Here 8 crystals of four elements are listed with volume per atom and elastic constant C12. These values were calculated in UPET with PET-OMAD-S. Unlike the other columns, the mean atomic mass follows directly from the formula.

| crystal | structure | mean atomic mass (u) | volume per atom (Å³) | C12 (GPa) |
|---|---|---|---|---|
| Sr6BiAsN2 | Fm-3m | 83.76 | 26.6 | 9.2 |
| CaMgW2Se8 | I-4 | 88.65 | 25.7 | 48.7 |
| Cd2SiGeP4 | I-4 | 56.18 | 21.5 | 61.0 |
| Al2GaAs2N | I-4m2 | 47.92 | 17.7 | 46.8 |
| Al4Ga2As3N3 | P3m1 | 42.85 | 16.1 | 76.3 |
| MgZn4GaOs2 | R-3m | 92.00 | 14.0 | 118.4 |
| YAlIn2N4 | I4/mmm | 50.19 | 12.1 | 92.6 |
| TiW3C2N2 | P3m1 | 81.43 | 10.1 | 179.4 |

In most pairs of crystals, the one with the higher elastic constant C12 has the smaller volume per atom. One exception is CaMgW2Se8. Its elastic constant C12 of 48.7 GPa exceeds the 46.8 GPa of Al2GaAs2N. Its volume per atom, 25.7 Å³, is nevertheless larger than the 17.7 Å³ of Al2GaAs2N. The mean elastic constant C12 is 44.1 GPa for crystals that contain arsenic. There are 3 of them. The remaining crystals average 100.0 GPa. Of the crystals in the table, TiW3C2N2 has the highest elastic constant C12, at 179.4 GPa. The lowest elastic constant C12 belongs to Sr6BiAsN2, at 9.2 GPa. A calculated crystal need not be one that can be made. Several of these exist only on paper.